# Minimum direct gap, density and volume per atom for a set of crystals of four elements

This table collects calculated minimum direct gap, density and volume per atom for 8 crystals of four elements. The calculations were carried out in VASP with rev-vdW-DF2.

| crystal | structure | minimum direct gap (eV) | density (g/cm³) | volume per atom (Å³) |
|---|---|---|---|---|
| AlB4P2N3 | Cm | 1.5 | 2.312 | 12.51 |
| Hg4TeSO8 | P2 | 1.4 | 7.058 | 18.32 |
| Na2CdCl2F2 | P4/mmm | 3.7 | 2.628 | 24.13 |
| TiSn4Se8S2 | P3m1 | 0.4 | 5.429 | 24.85 |
| Ge2SbS2I3 | Cmcm | 0.7 | 5.279 | 27.99 |
| GeBi2P2I2 | R-3m | 0.2 | 6.688 | 28.60 |
| CdPbSeS | P6_3mc | 1.2 | 6.250 | 28.61 |
| SnPb4TeSe4 | R3m | 0.3 | 7.720 | 29.92 |

On the whole, crystals with a larger volume per atom have a smaller minimum direct gap, although the pattern is not perfect. CdPbSeS and TiSn4Se8S2 are a case where the tendency fails, since CdPbSeS has the larger volume per atom (28.61 Å³ compared with 24.85 Å³) but a minimum direct gap that is larger (1.2 eV compared with 0.4 eV). Of the crystals in the table, SnPb4TeSe4 has the largest volume per atom (29.92 Å³) and AlB4P2N3 has the smallest volume per atom (12.51 Å³). The 3 crystals that contain selenium have a mean volume per atom of 27.79 Å³, whereas the others have a mean of 22.31 Å³.